Computed lattice parameter c and mean nearest-neighbour distance for a set of crystals of space group P4mm that contain nitrogen

I calculated the lattice parameter c and mean nearest-neighbour distance of 10 crystals of space group P4mm that contain nitrogen with r2SCAN, using GPAW, and the values are collected below.

```
crystal    c (Å)  mean nearest-neighbour distance (Å)
Y2ScInN4    9.42                                2.282
Hf2WMoN4    9.17                                2.179
ZrHf2MoN4   9.04                                2.179
Hf2TiMoN4   8.87                                2.118
YScAl2N4    8.56                                1.987
Ba2VSbN4    8.10                                2.174
Ti2TaWN2    7.91                                2.172
Ba2VPN4     7.70                                2.063
Nb2CrMoN2   7.59                                2.123
Nb2Cr2CN    7.30                                2.066
```

The mean nearest-neighbour distance ranges from 1.987 Å for YScAl2N4 to 2.282 Å for Y2ScInN4. The lattice parameter c and the mean nearest-neighbour distance tend to go together: a larger lattice parameter c mostly comes with a larger mean nearest-neighbour distance. One exception is YScAl2N4: its lattice parameter c is larger than that of Nb2CrMoN2 (8.56 Å against 7.59 Å), yet its mean nearest-neighbour distance is smaller (1.987 Å against 2.123 Å).

I cannot tell from calculations of this kind whether all of these crystals can be made, and some exist only on paper.